Computed electron affinity, ionisation energy and minimum direct gap for films with (110) faces

All electron affinity, ionisation energy and minimum direct gap values for the 14 films with (110) faces below were calculated in VASP 6.6.1 at the HSE06 level. Before these calculations, all structures were relaxed with LDA.

| crystal | crystal structure | film | electron affinity (eV) | ionisation energy (eV) | minimum direct gap (eV) |
|---|---|---|---|---|---|
| AlP(110) | zinc blende | 5.8 Å | 5.0 | 6.05 | 1.2 |
| CdO(110) | zinc blende | 3.5 Å | 4.3 | 6.52 | 2.2 |
| InSb(110) | zinc blende | 6.9 Å | 4.3 | 4.92 | 1.4 |
| GaAs(110) | Pa-3 | 9.7 Å | 4.1 | 4.99 | 0.9 |
| In3Sb2As(110) | – | 14 Å, As at the surface | 3.9 | 4.94 | 1.1 |
| GaSb(110) | zinc blende | 12.8 Å | 3.8 | 4.85 | 1.5 |
| Ga2S3(110) | Imm2 | 13.7 Å | 3.6 | 7.11 | 3.5 |
| TiO2(110) | I4_1/amd | 4.0 Å | 3.5 | 6.97 | 3.4 |
| BeSe(110) | zinc blende | 9.0 Å | 3.5 | 6.53 | 3.9 |
| CdTe(110) | zinc blende | 11.4 Å | 3.5 | 5.69 | 2.2 |
| ZnTe(110) | zinc blende | 10.6 Å | 3.1 | 5.59 | 2.8 |
| LuYN2(110) | P4/mmm | 7.1 Å | 2.5 | 3.73 | 1.2 |
| ScAlN2(110) | P4/mmm | 10.7 Å | 1.7 | 4.19 | 2.5 |
| Cs2NaScF6(110) | Fm-3m | 12.1 Å | 1.4 | 9.24 | 7.8 |

There is a general tendency for the minimum direct gap to be larger in crystals whose ionisation energy is higher. This is not without exceptions. AlP(110), whose ionisation energy of 6.05 eV is higher than that of ScAlN2(110) (4.19 eV), has a minimum direct gap of 1.2 eV, which is smaller than the 2.5 eV of ScAlN2(110). Among the entries, Cs2NaScF6(110) has the highest ionisation energy at 9.24 eV, while LuYN2(110) has the lowest, at 3.73 eV.